Results for crystals that contain cobalt: maximum zone-centre phonon frequency without LO shift and volume per atom

This table collects calculated maximum zone-centre phonon frequency without LO shift and volume per atom for 7 crystals that contain cobalt, obtained with AM05 in VASP. The column for mean atomic mass is derived from the formula alone.

```
crystal   structure  max. phonon at Γ, no LO shift (cm⁻¹)  volume per atom (Å³)  mean atomic mass (u)
Co3Pt    Cu3Au type                                   224                 11.65                    93
MnCo2Ge     Heusler                                   277                 11.27                    61
CoGe          P2_13                                   301                 11.90                    66
AlCo      CsCl type                                   346                 11.24                    43
CoSi2      fluorite                                   350                 12.43                    38
Al3Co    Cu3Au type                                   414                 13.30                    35
CoSi          P2_13                                   447                 10.48                    44
```

- The mean atomic mass generally runs against the maximum zone-centre phonon frequency without LO shift: a higher maximum zone-centre phonon frequency without LO shift mostly comes with a lower mean atomic mass.
- CoSi has a higher maximum zone-centre phonon frequency without LO shift than CoSi2 (447 cm⁻¹ against 350 cm⁻¹), yet its mean atomic mass is higher: 44 u against 38 u.
- Of all entries, CoSi has the highest maximum zone-centre phonon frequency without LO shift, 447 cm⁻¹, and Co3Pt the lowest, 224 cm⁻¹.